Each row of the table belongs to one of 11 crystals of space group Ibam and gives formation energy and band gap, calculated with PBEsol in VASP 6.6.1.

| crystal | formation energy (eV/atom) | band gap (eV) |
|---|---|---|
| Ba2ZnAs2 | −0.97 | 0.568 |
| Cs2MnS2 | −0.96 | 0.995 |
| Ba2ZnSb2 | −0.89 | 0.262 |
| Ba2HgBi2 | −0.77 | 0.000 |
| Rb2CoSe2 | −0.69 | 0.000 |
| Li3FeN2 | −0.50 | 0.000 |
| LiAg3S2 | −0.36 | 1.390 |
| Tl2Cu2SnS4 | −0.32 | 0.000 |
| Tl2Ag2SnS4 | −0.28 | 0.975 |
| Tl2Au2SnS4 | −0.24 | 0.836 |
| InAg3S2 | 0.00 | 0.450 |

In this table the band gap and the formation energy show no clear relation. The 3 crystals that contain barium have a mean formation energy of −0.88 eV/atom, the others one of −0.42 eV/atom.